We calculate the lattice parameter a and density of states near the Fermi level of 10 crystals with the Heusler structure with PBEsol, using VASP 6.6.1, and collect the results in the table below.

| crystal | a (Å) | DOS within 0.2 eV of the Fermi level (states/eV per atom) |
|---|---|---|
| TbInAu2 | 6.90 | 2.1 |
| FeCoPd2 | 5.95 | 1.6 |
| Ni2RuPb | 6.07 | 1.4 |
| CuAgPt2 | 6.15 | 1.0 |
| LiIn2Ru | 6.43 | 0.5 |
| LiPd2Pb | 6.38 | 0.4 |
| Ni2SiGe | 5.74 | 0.4 |
| ZrZnCu2 | 6.13 | 0.3 |
| Zn2AuPd | 6.14 | 0.3 |
| TaAlOs2 | 6.17 | 0.1 |

The density of states near the Fermi level does not follow the lattice parameter a in any clear way here.